This table summarizes lattice parameter a and density of 12 crystals of space group P31m, as computed at the Stillinger-Weber level with LAMMPS 22 Jul 2025. Unlike the other columns, the mean atomic mass comes from the formula alone.

| crystal | a (Å) | density (g/cm³) | mean atomic mass (u) |
|---|---|---|---|
| Zn6Te3Se2S | 7.16 | 5.31 | 80 |
| Zn6Te5Se | 7.38 | 5.61 | 92 |
| Zn3Hg3TeSe5 | 7.27 | 6.95 | 110 |
| Cd6TeS5 | 7.28 | 5.08 | 80 |
| Zn6Cd6TeSe2S9 | 7.03 | 4.85 | 68 |
| Zn6TeS5 | 6.79 | 4.41 | 57 |
| Hg6TeS5 | 7.29 | 7.83 | 124 |
| Cd3SeS2 | 7.23 | 5.16 | 80 |
| Hg3SeS2 | 7.26 | 7.91 | 124 |
| Zn6Te5S | 7.33 | 5.49 | 89 |
| ZnHg5Te6 | 7.84 | 7.75 | 153 |
| Zn2Cd2TeSe2S | 7.23 | 5.42 | 84 |

Across the set, lattice parameter a spans 6.79 Å (Zn6TeS5) to 7.84 Å (ZnHg5Te6). Crystals with a higher mean atomic mass tend to have a larger lattice parameter a as well. For Hg3SeS2 and Zn6Te5S, the trend is reversed: 124 u against 89 u in mean atomic mass, but 7.26 Å against 7.33 Å in lattice parameter a, so the lattice parameter a of Hg3SeS2 is smaller. A mean lattice parameter a of 7.18 Å is found for the 9 crystals that contain sulfur. The remaining crystals average 7.50 Å.